Ionisation energy and mean nearest-neighbour distance across single layers

Values for ionisation energy and mean nearest-neighbour distance of 9 single layers come from PBEsol+U calculations run in VASP.

| crystal | ionisation energy (eV) | mean nearest-neighbour distance (Å) |
|---|---|---|
| NiI2 | 5.687 | 2.7174 |
| MnCdCl4 | 7.364 | 2.5587 |
| CrGaS2I2 | 5.779 | 2.5345 |
| NiBr2 | 6.621 | 2.5204 |
| ZnCl2 | 7.829 | 2.4196 |
| WMoS4 | 5.813 | 2.3969 |
| WMoS2O2 | 5.603 | 2.1447 |
| CrClO | 6.866 | 2.1063 |
| WMoO4 | 6.616 | 2.0242 |

The highest ionisation energy belongs to ZnCl2 (7.829 eV) and the lowest to WMoS2O2 (5.603 eV). I see no consistent link between the mean nearest-neighbour distance and the ionisation energy in these data. Averaged over the 3 crystals that contain chlorine, the ionisation energy is 7.353 eV, against 6.020 eV for the rest.